On the band gaps of crystals with the rock-salt structure

For 6 crystals with the rock-salt structure we list here the band gaps, which were obtained from calculations with revPBE, carried out in Quantum ESPRESSO. Before these calculations were made, the structures had been relaxed with a different method, PBEsol. Of the quantities in the table, only the mean atomic mass is not a calculated result, being given by the formula of each crystal.

| crystal | band gap (eV) | mean atomic mass (u) |
|---|---|---|
| MgO | 4.9 | 20 |
| ZnO | 1.0 | 41 |
| AgI | 0.6 | 117 |
| NiO | 0.0 | 37 |
| CuO | 0.0 | 40 |
| VC | 0.0 | 31 |

In this table the mean atomic mass does not follow the band gap in any evident manner.